Crystals of space group F-43m that contain molybdenum: calculated volume per atom, Fermi velocity and formation energy

For 7 crystals of space group F-43m that contain molybdenum, the volume per atom, Fermi velocity and formation energy listed in the table are results of calculations carried out with Quantum ESPRESSO at the PBE level.

```
crystal   volume per atom (Å³)  mean Fermi velocity (×10⁵ m/s)  formation energy (eV/atom)
TiNiWMo                 14.771                             2.6                     -0.0534
TiAlWMo                 15.733                             2.4                     -0.1223
TiNbRuMo                15.735                             4.0                     -0.3478
CoNi2Mo                 11.966                             1.8                      0.1059
TiNbRhMo                15.845                             3.4                     -0.4071
AlCoMo2                 14.098                             2.1                     -0.0250
TiNbAlMo                16.473                             2.1                     -0.2361
```

Taken together, the entries show the formation energy falling as the volume per atom grows in most cases, so that a larger volume per atom mostly goes with a lower formation energy. One departure from the trend concerns TiNbAlMo and TiNbRuMo. Although the volume per atom of TiNbAlMo is larger, at 16.473 Å³ compared with 15.735 Å³, its formation energy is higher, -0.2361 eV/atom against -0.3478 eV/atom. At one end of the range of formation energies stands CoNi2Mo with 0.1059 eV/atom, at the other TiNbRhMo with -0.4071 eV/atom. With almost matching volumes per atom of 15.733 Å³ and 15.845 Å³, TiAlWMo and TiNbRhMo nonetheless differ distinctly in formation energy (-0.1223 eV/atom versus -0.4071 eV/atom).